## Crystals that contain tellurium: densities of states near the Fermi level

For 10 crystals that contain tellurium, densities of states near the Fermi level as calculated with LDA using Quantum ESPRESSO 7.5. Prior structure relaxation: r2SCAN+rVV10. Mean atomic mass comes from the formula alone.

```
crystal     structure  mean atomic mass (u)  DOS within 0.2 eV of the Fermi level (states/eV per atom)
HfTeO            P3m1                   107                                                      0.281
AlAgSb2Te5       P3m1                   113                                                      0.206
Sc2GeTe4          R3m                    96                                                      0.225
PtReTe2Se2         Pm                   132                                                      0.542
IrTeO            P3m1                   112                                                      1.075
Hf2TeS3          P3m1                    97                                                      0.391
PtTe2       CdI2 type                   150                                                      0.430
PtTeO            P3m1                   113                                                      0.105
MoTe2       CdI2 type                   117                                                      0.407
NbTeSe         P6_3mc                   100                                                      1.019
```

IrTeO tops the table in density of states near the Fermi level with 1.075 states/eV per atom, and PtTeO comes last with 0.105 states/eV per atom. In this table, mean atomic mass does not follow density of states near the Fermi level in any clear way.